Calculated bulk modulus, volume per atom and minimum optical phonon frequency of crystals of four elements

Calculations with PET-OMAD-S in UPET 0.3.1 give the bulk modulus, volume per atom and minimum optical phonon frequency of the 8 crystals of four elements shown in the table.

| crystal | structure | bulk modulus (GPa) | volume per atom (Å³) | min. optical phonon at Γ (cm⁻¹) |
|---|---|---|---|---|
| TiTaVC3 | I4mm | 278.95 | 9.922 | 164.85 |
| Li3V3SeS5 | Cm | 71.86 | 14.567 | 115.80 |
| TaAlAgRu | F-43m | 189.33 | 15.412 | 108.55 |
| VWSi2C4 | P3m1 | 219.13 | 11.130 | 82.49 |
| CaLi4LaGe4 | C2/m | 41.04 | 19.766 | 74.63 |
| Y2AlGa3N6 | Cm | 151.58 | 13.037 | 65.67 |
| La2ZnPtGe2 | P-6m2 | 80.70 | 22.488 | 44.45 |
| VInHg2As4 | I-4 | 61.42 | 25.858 | 26.48 |

The largest volume per atom, 25.858 Å³, belongs to VInHg2As4, the smallest, 9.922 Å³, to TiTaVC3. In most cases the volume per atom is smaller where the bulk modulus is higher. The tendency does not hold for TaAlAgRu and Li3V3SeS5: the bulk modulus of TaAlAgRu is higher (189.33 GPa against 71.86 GPa), while its volume per atom is larger (15.412 Å³ against 14.567 Å³).